Crystals of four elements and their calculated mean nearest-neighbour distance, density of states near the Fermi level and formation energy

Using VASP with r2SCAN, we computed the mean nearest-neighbour distance, density of states near the Fermi level and formation energy of 13 crystals of four elements, and the table reports the results. The column for the mean atomic mass is derived from the formula rather than from the calculations.

```
crystal,structure,mean nearest-neighbour distance (Å),DOS within 0.2 eV of the Fermi level (states/eV per atom),mean atomic mass (u),formation energy (eV/atom)
Ge4SnPb4C,R3m,2.5849,0.19,125.0,0.509
BiSb3Te4Se2,Imm2,3.0029,0.54,124.3,0.017
Ga2In2Te3Se,Pmm2,2.9165,0.39,103.9,-0.322
HfW2CN2,P3m1,2.1709,0.42,97.7,-0.461
BaCaPd4Bi4,I4/mmm,2.9459,0.45,143.9,-0.478
Cd4Te2SeS,C2/m,2.8502,0.22,102.0,-0.497
HfNiIr2Si4,Pm,2.3832,0.44,91.7,-0.540
Pd3Pt3Si2Ge,P-62m,2.4480,0.18,114.8,-0.639
TiAlCoPt,Pmmm,2.6117,0.72,82.2,-0.682
Zr3Ru2MoSi3,Amm2,2.5803,0.32,72.9,-0.927
TaNbCN,R3m,2.1888,0.27,75.0,-0.969
NaRu2BiO6,P4/mmm,2.0842,0.47,53.0,-1.197
LuFe2BiO6,P4/mmm,2.0642,0.36,59.2,-1.790
```

The largest mean nearest-neighbour distance in the table belongs to BiSb3Te4Se2 (3.0029 Å), and the smallest to LuFe2BiO6 (2.0642 Å). A larger mean nearest-neighbour distance is mostly accompanied by a higher mean atomic mass in this set, though not in every case. Zr3Ru2MoSi3 runs against this trend. Its mean nearest-neighbour distance is larger than that of HfW2CN2 (2.5803 Å against 2.1709 Å), yet its mean atomic mass is lower (72.9 u against 97.7 u). One more departure from the trend concerns Ga2In2Te3Se and Ge4SnPb4C, where the crystal with the larger mean nearest-neighbour distance, Ga2In2Te3Se at 2.9165 Å against 2.5849 Å, does not have the expected mean atomic mass: its value of 103.9 u is lower than the 125.0 u found for Ge4SnPb4C. For Ga2In2Te3Se and BaCaPd4Bi4, the mean nearest-neighbour distance is nearly the same, 2.9165 Å and 2.9459 Å, whereas the mean atomic mass differs clearly, 103.9 u compared with 143.9 u.

Whether each of these crystals can actually be made is not shown by such calculations. Some of them are known only on paper.